Calculated formation energy, net spin moment per atom, volume per atom and density for crystals of space group R3

Here are formation energy, net spin moment per atom, volume per atom and density for 12 crystals of space group R3. None of these are measured. They were calculated with PBEsol in VASP 6.6.1.

```
crystal     formation energy (eV/atom)  net moment per atom (μB)  volume per atom (Å³)  density (g/cm³)
ZrMn2SnO6                        -2.09                       0.0                  11.8             5.85
MnBe3CdAu3                        0.01                       0.0                  13.8            11.78
TiAlGa2O6                        -2.44                       0.1                   9.7             5.32
Cu2SiSnO6                        -1.45                       0.2                  10.1             6.11
Ti2CdNiO6                        -2.24                       0.2                  10.7             5.63
ScTi2FeO6                        -2.80                       0.3                  10.5             4.63
CoSnBi2O6                        -1.26                       0.3                  13.1             8.79
GaFeBi2O6                        -1.43                       0.5                  12.2             8.68
MnGa3Co3Pb                       -0.01                       0.6                  13.8             9.75
ScMnFeBiO6                       -1.92                       0.7                  10.9             6.99
Mn2BiSbO6                        -1.49                       0.8                  12.1             7.39
NbMn2NiO6                        -1.78                       0.9                  10.3             5.77
```

The formation energy ranges from -2.80 eV/atom for ScTi2FeO6 to 0.01 eV/atom for MnBe3CdAu3. Sort the crystals by density. The formation energy then mostly rises along the list. So a higher density tends to go with a higher formation energy. The tendency does not hold for ZrMn2SnO6 and NbMn2NiO6. The density is 5.85 g/cm³ for ZrMn2SnO6 and 5.77 g/cm³ for NbMn2NiO6. The formation energy is -2.09 eV/atom for ZrMn2SnO6 and -1.78 eV/atom for NbMn2NiO6, so lower for ZrMn2SnO6. Group the crystals. 3 of them contain titanium, with a mean formation energy of -2.49 eV/atom. The others give a mean of -1.27 eV/atom.

These calculations do not show whether all of these crystals can be made. Some exist only on paper.